Crystals with the zinc-blende structure: density, lattice parameter a and band gap

For 11 crystals with the zinc-blende structure, the density, lattice parameter a and band gap were calculated with r2SCAN in the unnamed plane-wave code, and the results are collected below. The mean atomic mass needs no calculation of the crystal, since it follows from the formula alone.

<table>
<tr><th>crystal</th><th>density (g/cm³)</th><th>mean atomic mass (u)</th><th>a (Å)</th><th>band gap (eV)</th></tr>
<tr><td>NaI</td><td>2.80</td><td>75</td><td>7.09</td><td>4.4</td></tr>
<tr><td>HgTe</td><td>7.67</td><td>164</td><td>6.57</td><td>0.0</td></tr>
<tr><td>CdTe</td><td>5.65</td><td>120</td><td>6.56</td><td>1.2</td></tr>
<tr><td>VSb</td><td>4.79</td><td>86</td><td>6.21</td><td>0.0</td></tr>
<tr><td>HgSe</td><td>7.85</td><td>140</td><td>6.18</td><td>0.0</td></tr>
<tr><td>InAs</td><td>5.53</td><td>95</td><td>6.11</td><td>0.1</td></tr>
<tr><td>CuI</td><td>5.79</td><td>95</td><td>6.02</td><td>1.7</td></tr>
<tr><td>BeTe</td><td>5.01</td><td>68</td><td>5.66</td><td>2.4</td></tr>
<tr><td>SrO</td><td>3.95</td><td>52</td><td>5.58</td><td>2.9</td></tr>
<tr><td>CaO</td><td>2.63</td><td>28</td><td>5.21</td><td>3.8</td></tr>
<tr><td>AlN</td><td>3.26</td><td>20</td><td>4.37</td><td>3.9</td></tr>
</table>

At 7.09 Å, the lattice parameter a of NaI is the largest in the table. At the other end stands AlN, whose lattice parameter a of 4.37 Å is the smallest. The mean atomic mass and the lattice parameter a largely go together: a higher mean atomic mass usually comes with a larger lattice parameter a. Not every pair fits, however. Compared with NaI, HgSe has the higher mean atomic mass, 140 u against 75 u, and still its lattice parameter a of 6.18 Å is smaller than the 7.09 Å of NaI.